### Computed surface energy and density of states near the Fermi level for films with (110) faces

The table collects the calculated surface energy and density of states near the Fermi level of 8 films with (110) faces, obtained with r2SCAN+D3(BJ) as implemented in the unnamed code.

```
crystal	crystal structure	film	surface energy (J/m²)	DOS within 0.2 eV of the Fermi level (states/eV per atom)
LiAg(110)	CsCl type	11.1 Å	0.978	0.29
TaC(110)	rock salt	11.0 Å	3.932	0.34
LaSe(110)	rock salt	12.8 Å	1.135	0.59
IrO2(110)	rutile	9.5 Å	2.034	0.59
TiAlCu2(110)	Heusler	6.3 Å	2.393	0.79
TiMoN(110)	I4_1md	4.4 Å	3.345	0.87
Ti4Al5Ag(110)	P4/mmm	6.0 Å	2.033	1.00
AgSe(110)	zinc blende	6.3 Å	0.525	1.39
```

Values of the density of states near the Fermi level range from 0.29 states/eV per atom for LiAg(110) to 1.39 states/eV per atom for AgSe(110). No clear relation between surface energy and density of states near the Fermi level is apparent in this table.